The table below gives the mean nearest-neighbour distance, density of states near the Fermi level, work function and surface energy of 6 films with (10-10) faces, calculated with PBEsol in SIESTA.

| crystal | crystal structure | film | mean nearest-neighbour distance (Å) | DOS within 0.2 eV of the Fermi level (states/eV per atom) | work function (eV) | surface energy (J/m²) |
|---|---|---|---|---|---|---|
| Re(10-10) | P6_3/mmc | 9.6 Å | 2.6627 | 0.881 | 4.536 | 3.57 |
| CrAg2O2(10-10) | P-3m1 | 10.1 Å | 2.0404 | 0.298 | 4.389 | 1.28 |
| AuSn(10-10) | NiAs type | 11.3 Å | 2.8026 | 0.522 | 4.245 | 0.87 |
| Al2In(10-10) | CdI2 type | 8.0 Å | 2.7830 | 0.496 | 3.789 | 0.69 |
| HfN(10-10) | NiAs type | 8.2 Å | 2.2010 | 0.333 | 3.172 | 2.55 |
| Sc(10-10) | hcp | 11.4 Å | 3.1145 | 1.933 | 2.629 | 1.48 |

A larger mean nearest-neighbour distance usually goes with a higher density of states near the Fermi level in this table. This is a tendency, and it has exceptions. AuSn(10-10) and Re(10-10) run against this: AuSn(10-10) has the larger mean nearest-neighbour distance (2.8026 Å against 2.6627 Å), yet its density of states near the Fermi level is lower (0.522 states/eV per atom against 0.881 states/eV per atom). Of all the crystals listed, Sc(10-10) has the highest density of states near the Fermi level (1.933 states/eV per atom) and CrAg2O2(10-10) the lowest (0.298 states/eV per atom).